### Elastic constant C11, elastic constant C12 and density of crystals that contain erbium

SevenNet 0.13.0 calculations with SevenNet-l3i5 gave the elastic constant C11, elastic constant C12 and density of the 6 crystals that contain erbium set out in the table. The mean atomic mass is not a calculated result. It follows directly from the formula.

| crystal | structure | mean atomic mass (u) | C11 (GPa) | C12 (GPa) | density (g/cm³) |
|---|---|---|---|---|---|
| ErZnPb | half-Heusler | 146.61 | 106.4 | 44.69 | 9.960 |
| ErS | rock salt | 99.66 | 202.3 | 51.25 | 8.107 |
| ErYCu2 | Heusler | 95.81 | 106.8 | 53.78 | 7.709 |
| ErYAg6 | R-3m | 112.92 | 94.8 | 64.68 | 9.003 |
| ErH2 | fluorite | 56.43 | 129.8 | 76.05 | 8.327 |
| ErTaO4 | I-4m2 | 68.70 | 329.9 | 91.66 | 7.711 |

For elastic constant C12, the extremes are ErTaO4 at 91.66 GPa and ErZnPb at 44.69 GPa, the former being the highest and the latter the lowest in the set. There is a general tendency in the table for a higher mean atomic mass to go with a lower elastic constant C12, although it does not hold for every pair. Compare ErYAg6 and ErS. Although ErYAg6 has the higher mean atomic mass (112.92 u, with 99.66 u for ErS), its elastic constant C12 is higher, at 64.68 GPa against 51.25 GPa.